We start with 7 crystals that contain antimony. Their minimum optical phonon frequency, volume per atom and maximum zone-centre phonon frequency without LO shift were calculated with PW91 in GPAW, and the table shows the results. The mean atomic mass in the table is not a calculated result. It follows directly from the chemical formula.

```
crystal      structure  min. optical phonon at Γ (cm⁻¹)  volume per atom (Å³)  mean atomic mass (u)  max. phonon at Γ, no LO shift (cm⁻¹)
LuPtSb    half-Heusler                              129                  23.3                163.94                                138.91
YPtSb     half-Heusler                              122                  24.1                135.25                                174.15
Al4SbAs3         P-43m                               83                  25.0                 56.81                                377.29
AlGaSbP           Pmm2                               78                  25.2                 62.36                                382.76
GaInSb2          P-4m2                               43                  32.8                107.02                                191.12
GaSb          wurtzite                               39                  29.9                 95.74                                212.78
GaInSb2           P3m1                               33                  32.9                107.02                                197.45
```

As a rule, though not without exceptions, the crystals whose maximum zone-centre phonon frequency without LO shift is higher have a lower mean atomic mass. Look at AlGaSbP and Al4SbAs3 to see that the rule is not strict: AlGaSbP has a higher maximum zone-centre phonon frequency without LO shift (382.76 cm⁻¹ against 377.29 cm⁻¹), but a higher mean atomic mass (62.36 u against 56.81 u). The maximum zone-centre phonon frequency without LO shift ranges from 138.91 cm⁻¹ for LuPtSb up to 382.76 cm⁻¹ for AlGaSbP.